## A table of band gaps for crystals that contain indium

Listed in the table are the band gaps of 14 crystals that contain indium, computed with PW91 using the ABINIT code. Keep in mind that a different method, PBEsol, was used to relax the crystal structures before these calculations were done. Unlike the other columns, the mean atomic mass needs no calculation of this kind, since it is fixed by the formula.

| crystal | structure | band gap (eV) | mean atomic mass (u) |
|---|---|---|---|
| GaInSb2 | P3m1 | 0.00 | 107.0 |
| InAlSb2 | R3m | 0.42 | 96.3 |
| InNi2Sn | Heusler | 0.00 | 87.7 |
| GaIn2As3 | I-4m2 | 0.00 | 87.4 |
| Cs2InAgCl6 | Fm-3m | 0.88 | 70.1 |
| GaInN2 | P3m1 | 0.40 | 53.1 |
| ScInN2 | R-3m | 1.92 | 46.9 |
| GaInO3 | P6_3/mmc | 1.59 | 46.5 |
| InAlN2 | R3m | 0.91 | 42.5 |
| ScInO3 | P6_3/mmc | 2.40 | 41.6 |
| InBN2 | P3m1 | 0.88 | 38.4 |
| ScAlInN3 | P3m1 | 1.73 | 38.1 |
| AlInO3 | P6_3/mmc | 2.38 | 38.0 |
| RbInH8N4 | P4/n | 2.51 | 18.9 |

As a rule, though not without exceptions, the crystals whose mean atomic mass is higher have a smaller band gap. Not every pair follows this pattern. Compare ScInN2 and InBN2: ScInN2 has the higher mean atomic mass, 46.9 u to 38.4 u, and still its band gap, 1.92 eV, is larger than the 0.88 eV of InBN2. It helps to split the table in two. Of the crystals, 3 contain oxygen, and their mean band gap is 2.12 eV, whereas the other crystals have a mean of 0.88 eV. Whether all of these crystals can be made is not something these calculations can answer. Some of them exist only on paper.